A table of minimum direct gaps for crystals that contain hafnium

This table gathers calculated values of minimum direct gaps for 16 crystals that contain hafnium. The calculations used revPBE and were run in SIESTA 5.4.2. Structural relaxation was done separately, with r2SCAN. Unlike the other columns, the mean atomic mass follows from the composition.

\begin{tabular}{lrrr}
\hline
crystal & structure & minimum direct gap (eV) & mean atomic mass (u) \\
\hline
Mg4HfSiO8 & C2/m & 3.55 & 30.8 \\
Hf3SnO8 & P2/m & 3.16 & 65.2 \\
Hf3GeO8 & P2/m & 2.61 & 61.3 \\
BaHfAl2O6 & P4/mmm & 2.58 & 46.6 \\
HfTiS4 & Pc & 0.61 & 59.1 \\
KLaHfTiO6 & F-43m & 2.38 & 50.0 \\
Sr3ZrHfTiO9 & Amm2 & 2.91 & 48.3 \\
Sr2ZrHfO6 & P4/mmm & 3.77 & 54.1 \\
HfSnO4 & I4\_1md & 2.26 & 60.2 \\
Hf3TiO8 & P2/m & 2.40 & 59.3 \\
BaNaHfBiO6 & F-43m & 1.45 & 64.4 \\
BaSrHf2O6 & P4/mmm & 3.97 & 67.8 \\
ZrHf3O8 & P2/m & 3.74 & 62.9 \\
BaZrHfPbO6 & Pmmm & 3.63 & 71.0 \\
KScHf2O6 & Amm2 & 3.63 & 53.7 \\
HfNiO3 & R3c & 1.47 & 57.0 \\
\hline
\end{tabular}

In this set, the minimum direct gap spans 0.61 eV (HfTiS4) to 3.97 eV (BaSrHf2O6). In this table, the minimum direct gap and the mean atomic mass show no clear relation.